We ran PBE calculations in CP2K for 10 crystals of space group I2_12_12_1 and report their band gap and formation energy in the following table. The mean atomic mass is listed for reference and follows from the formula, not from any calculation. Band gaps calculated with PBE are usually smaller than measured ones.

| crystal | band gap (eV) | mean atomic mass (u) | formation energy (eV/atom) |
|---|---|---|---|
| ZrHfSiN4 | 1.46 | 50.5 | -1.445 |
| InAgTeSe | 0.00 | 107.3 | -0.339 |
| GaAuAsCl | 0.22 | 94.3 | -0.309 |
| Al4AsP3 | 1.64 | 34.5 | -0.633 |
| LaTiNO2 | 1.27 | 46.6 | -2.693 |
| InAgSeO | 0.00 | 79.4 | -0.573 |
| LaTiSe2N | 0.00 | 71.7 | -1.410 |
| AlGa3Sb2P2 | 0.21 | 67.7 | -0.262 |
| HfSiGeN4 | 2.61 | 47.9 | -0.856 |
| ZnGeAsP | 0.48 | 61.0 | -0.199 |

In most cases, the crystal with the larger band gap has the lower mean atomic mass. Against the tendency, the mean atomic mass of GaAuAsCl is higher than that of LaTiSe2N (94.3 u against 71.7 u), even though GaAuAsCl has the larger band gap (0.22 eV against 0.00 eV).